**Computed mean nearest-neighbour distance, band gap and effective electron mass of crystals that contain lithium**

Below are 8 crystals that contain lithium. Their mean nearest-neighbour distance, band gap and effective electron mass come from PBE calculations carried out in VASP.

| crystal | structure | mean nearest-neighbour distance (Å) | band gap (eV) | electron mass (mₑ) |
|---|---|---|---|---|
| Li8H6BrClO6 | Pm | 1.47 | 4.611 | 0.58 |
| LiYTeSe | P3m1 | 2.90 | 1.026 | 0.55 |
| K3NaLi4S4 | P-43m | 2.84 | 2.733 | 0.36 |
| LiAu7O4 | C2/m | 2.01 | 0.376 | 1.69 |
| BaSrLi2B6S12 | P1 | 1.98 | 2.816 | 1.70 |
| Na3LiBrCl3 | Ima2 | 2.55 | 4.314 | 0.47 |
| Cs4Na3LiSi2O8 | P1 | 2.07 | 3.296 | 0.42 |
| LiBiTe2 | R-3m | 3.08 | 1.078 | 0.15 |

Comparing any two crystals, the one with the larger effective electron mass usually has the smaller mean nearest-neighbour distance. For LiYTeSe and Cs4Na3LiSi2O8, the effective electron mass is 0.55 mₑ and 0.42 mₑ, and the mean nearest-neighbour distance is 2.90 Å and 2.07 Å. Here the crystal with the larger effective electron mass has the larger mean nearest-neighbour distance, against the tendency. The effective electron mass ranges from 0.15 mₑ for LiBiTe2 to 1.70 mₑ for BaSrLi2B6S12.

Band gaps calculated with PBE are usually smaller than measured ones. Some of the crystals here exist only on paper. Calculations of this type do not decide whether they can be made.